Surface energy and mean nearest-neighbour distance for a set of films that contain tungsten

The following table collects the calculated surface energy and mean nearest-neighbour distance of 12 films that contain tungsten. The calculations were carried out in UPET at the PET-OMAD-S level.

```
crystal,crystal structure,film,surface energy (J/m²),mean nearest-neighbour distance (Å)
WSiC2(11-20),R3m,7.7 Å,2.269,1.88
HfWO4(010),Cmmm,13.9 Å,1.034,1.99
TiVW2N2(100),Imm2,4.2 Å,1.857,2.04
WMoN2(100),Pnnm,7.4 Å,2.117,2.11
Zr3Ru2WSi3(010),Amm2,11.9 Å,2.525,2.55
CuW(110),P4/mmm,11.2 Å,2.696,2.56
AlW2Si3(110),P4mm,9.1 Å,2.404,2.56
W2MoSi4Ge2(100),Fmm2,6.9 Å,2.025,2.56
Ta3WMo2(010),Amm2,6.4 Å,3.456,2.62
WMo4(010),Fmmm,6.6 Å,3.166,2.66
TaNbW2(001),C2/c,6.9 Å,2.940,2.69
TaW(010),Cmmm,6.9 Å,3.023,2.72
```

The largest mean nearest-neighbour distance in the table belongs to TaW(010), with 2.72 Å, and the smallest to WSiC2(11-20), with 1.88 Å. The mean nearest-neighbour distance and the surface energy tend to rise together across the table. A counterexample is provided by TiVW2N2(100) and WSiC2(11-20). The mean nearest-neighbour distance is 2.04 Å for TiVW2N2(100) and 1.88 Å for WSiC2(11-20), so that of TiVW2N2(100) is larger. The surface energy is 1.857 J/m² for TiVW2N2(100) and 2.269 J/m² for WSiC2(11-20), so that of TiVW2N2(100) is lower.